## Young's modulus and product of resistivity and mean free path for crystals that contain silicon

The data set covers 10 crystals that contain silicon. For each crystal it gives Young's modulus and product of resistivity and mean free path, calculated with PBEsol using VASP.

```
crystal,structure,Young's modulus (GPa),resistivity × mean free path (×10⁻¹⁶ Ω m²)
W2Si3Ge,P4mm,433.22,44.881
WMoSi2Ge2,P4/mmm,399.33,46.290
NbMoSi4,Cmmm,380.85,17.423
NbSi2,I4/mmm,331.67,12.865
HfMoSi,Ima2,277.26,29.627
NbNi2Si2,I4/mmm,228.91,14.128
NiRuSi2,P4/mmm,218.85,12.826
IrMoSi,half-Heusler,192.12,8.965
TaNiSi4,R-3m,191.23,11.893
NiMoSi,half-Heusler,125.47,10.437
```

The product of resistivity and mean free path ranges from 8.965 ×10⁻¹⁶ Ω m² for IrMoSi to 46.290 ×10⁻¹⁶ Ω m² for WMoSi2Ge2. A larger product of resistivity and mean free path tends to go with a higher Young's modulus. WMoSi2Ge2 and W2Si3Ge run against this tendency. The product of resistivity and mean free path of WMoSi2Ge2 is larger, at 46.290 ×10⁻¹⁶ Ω m² against 44.881 ×10⁻¹⁶ Ω m². Yet its Young's modulus is lower, at 399.33 GPa against 433.22 GPa.